# Crystals with the spinel structure: calculated lattice parameter a, elastic constant C44 and formation energy

Using SevenNet with SevenNet-0, the lattice parameter a, elastic constant C44 and formation energy were calculated for 8 crystals with the spinel structure, and the table below presents them side by side.

| crystal | a (Å) | C44 (GPa) | formation energy (eV/atom) |
|---|---|---|---|
| La2CdS4 | 11.81 | 20.0 | -1.66 |
| LiMn2Te4 | 11.56 | 0.9 | -0.28 |
| LiMn2Se4 | 10.64 | 13.3 | -0.57 |
| Sc2CdO4 | 9.09 | 64.0 | -2.88 |
| ZnIn2O4 | 9.05 | 57.1 | -1.55 |
| CaRh2O4 | 8.97 | 45.0 | -1.38 |
| ZnGa2O4 | 8.46 | 90.8 | -1.81 |
| ZnAl2O4 | 8.18 | 122.5 | -2.66 |

On the whole, the elastic constant C44 and the formation energy move in opposite directions: where the elastic constant C44 is higher, the formation energy is mostly lower, with some exceptions. A counterexample is provided by ZnIn2O4, whose elastic constant C44 of 57.1 GPa is higher than the 20.0 GPa of La2CdS4, while its formation energy (-1.55 eV/atom) is nevertheless higher than the -1.66 eV/atom of La2CdS4. Along ZnAl2O4 -2.66 eV/atom, ZnGa2O4 -1.81 eV/atom, ZnIn2O4 -1.55 eV/atom, where only one element changes down its group, the formation energy increases from each crystal to the next.